For 7 point defects in crystals that contain germanium, the maximum atomic spin moment and gap between filled and empty levels were calculated at the HSE06+D3(BJ) level in VASP 6.6.1. The results are tabulated below. The structures were not relaxed in these runs. They had been relaxed earlier with PBE.

| crystal | crystal structure | defect | max. spin moment of an atom (μB) | gap between filled and empty levels (eV) |
|---|---|---|---|---|
| Si5GeN8 | I-4 | Al-doped, cell of 28 atoms | 0.075 | 0.00 |
| Ge3N4 | P6_3/m | Al-doped, cell of 28 atoms | 0.225 | 0.00 |
| GeC | – | C vacancy, sheet, cell of 31 atoms | 0.280 | 0.77 |
| SiGeSn2O8 | Cmmm | Sn vacancy, cell of 23 atoms | 0.606 | 0.33 |
| Si4GeSnN8 | Pm | Si vacancy (site 1 of 4), cell of 27 atoms | 0.630 | 0.93 |
| Si3GeSn4O16 | Imm2 | Sn vacancy (site 3 of 4), cell of 23 atoms | 0.664 | 0.31 |
| Si2GeN4 | P2_1/m | Si vacancy (site 1 of 2), cell of 27 atoms | 0.785 | 0.00 |

The data showed no consistent trend between the maximum atomic spin moment and the gap between filled and empty levels. The mean gap between filled and empty levels was 0.52 eV among the 3 crystals that contain tin and 0.19 eV among the rest.